Below, 11 manganese vacancies are listed together with their maximum atomic spin moment and density of states near the Fermi level. All values were obtained from calculations with PBEsol in VASP.

| crystal | crystal structure | defect | max. spin moment of an atom (μB) | DOS within 0.4 eV of the Fermi level (states/eV per atom) |
|---|---|---|---|---|
| Mn3Ge | P6_3/mmc | Mn vacancy, cell of 23 atoms | 1.840 | 1.2 |
| Mn2Co2N | Cmmm | Mn vacancy, cell of 24 atoms | 2.357 | 1.0 |
| LaMnSi | P4/nmm | Mn vacancy, cell of 23 atoms | 2.246 | 0.9 |
| CaMnSi | P4/nmm | Mn vacancy, cell of 23 atoms | 2.003 | 0.8 |
| MnInNi2 | Heusler | Mn vacancy, cell of 31 atoms | 3.481 | 0.7 |
| MnNi2Si | Heusler | Mn vacancy, cell of 31 atoms | 3.225 | 0.7 |
| MnAlFeAu | F-43m | Mn vacancy, cell of 31 atoms | 3.113 | 0.7 |
| MnPd | P4/mmm | Mn vacancy, cell of 31 atoms | 3.748 | 0.6 |
| MnCoSb6 | C2/m | Mn vacancy, cell of 31 atoms | 2.256 | 0.5 |
| BaMn2As2 | I4/mmm | Mn vacancy, cell of 24 atoms | 3.114 | 0.5 |
| MnGa4 | Im-3m | Mn vacancy, cell of 29 atoms | 0.731 | 0.4 |

Within this set, the density of states near the Fermi level gives no clear indication of the maximum atomic spin moment.